Lattice parameter c, mean nearest-neighbour distance and density of states near the Fermi level of crystals of space group I4/mmm that contain arsenic

For each of 6 crystals of space group I4/mmm that contain arsenic, the workflow calculated the lattice parameter c, mean nearest-neighbour distance and density of states near the Fermi level with optB88-vdW, using SIESTA 5.4.2. The results are collected in the following table.

```
crystal    c (Å)  mean nearest-neighbour distance (Å)  DOS within 0.2 eV of the Fermi level (states/eV per atom)
BaFe2As2  12.727                                 2.59                                                      0.907
SrRu2As2  11.296                                 2.65                                                      0.375
BaRu2As2  12.253                                 2.67                                                      0.376
BaCu2As2  11.497                                 2.68                                                      0.459
BaCr2As2  13.657                                 2.69                                                      0.730
BaMo2As2  14.615                                 2.77                                                      0.660
```

Looking at the lattice parameter c column, BaMo2As2 stands at the top with 14.615 Å, whereas SrRu2As2, at 11.296 Å, has the smallest lattice parameter c of the table. The two properties tend to move together: where the density of states near the Fermi level is higher, the lattice parameter c is usually larger too. One exception is BaFe2As2 compared with BaMo2As2. Although the density of states near the Fermi level of BaFe2As2 is higher, at 0.907 states/eV per atom against 0.660 states/eV per atom, its lattice parameter c of 12.727 Å is smaller than the 14.615 Å of BaMo2As2.